Calculated minimum direct gap and mean nearest-neighbour distance for crystals that contain oxygen

The following table gives the minimum direct gap and mean nearest-neighbour distance of 7 crystals that contain oxygen. The values are results of PBE calculations carried out in SIESTA 5.4.2. Mean atomic masses were obtained from the formulae rather than computed.

| crystal | mean atomic mass (u) | minimum direct gap (eV) | mean nearest-neighbour distance (Å) |
|---|---|---|---|
| Li3ClO (Pm-3m) | 14.45 | 4.969 | 2.118 |
| AlHO2 (Pa-3) | 15.00 | 5.153 | 1.387 |
| Al2O3 (C2/c) | 20.39 | 4.519 | 1.805 |
| MgCdC2O6 (R-3) | 25.67 | 4.327 | 1.492 |
| SiGeSn2O8 (I-4) | 38.84 | 0.871 | 1.818 |
| YOF (R-3m) | 41.30 | 4.941 | 2.336 |
| Zn4CdO5 (R3m) | 45.39 | 0.249 | 2.014 |

On the whole, the mean atomic mass is lower where the minimum direct gap is larger. A departure from this is found for YOF and MgCdC2O6. Although the minimum direct gap of YOF is larger (4.941 eV versus 4.327 eV), its mean atomic mass is higher (41.30 u versus 25.67 u).